## The volume per atom and Drude plasma energy of crystals of space group P4/nmm

Below are calculated values for 11 crystals of space group P4/nmm. The table gives the volume per atom and Drude plasma energy, computed with r2SCAN in the unnamed plane-wave code. The formula alone gives the mean atomic mass. No calculation was needed for it.

```
crystal  mean atomic mass (u)  volume per atom (Å³)  Drude plasma energy (eV)
NaMgGe                   40.0                  23.6                      3.88
TaSiSb                  110.3                  18.2                      2.47
MgAlSi                   26.5                  17.8                      6.99
GaAu                    133.3                  17.6                      6.86
TaAu                    189.0                  17.5                      4.60
TaSiAs                   94.7                  16.1                      2.74
TaVSi                    86.7                  15.5                      3.97
TaSiP                    80.0                  15.1                      2.61
TiVGe                    57.1                  15.0                      3.84
NiRuGe                   77.5                  13.1                      3.23
RuWN                     99.6                  11.5                      5.91
```

MgAlSi has the highest Drude plasma energy in the table, 6.99 eV. TaSiSb has the lowest, 2.47 eV. No clear link between the Drude plasma energy and the volume per atom appears in these results.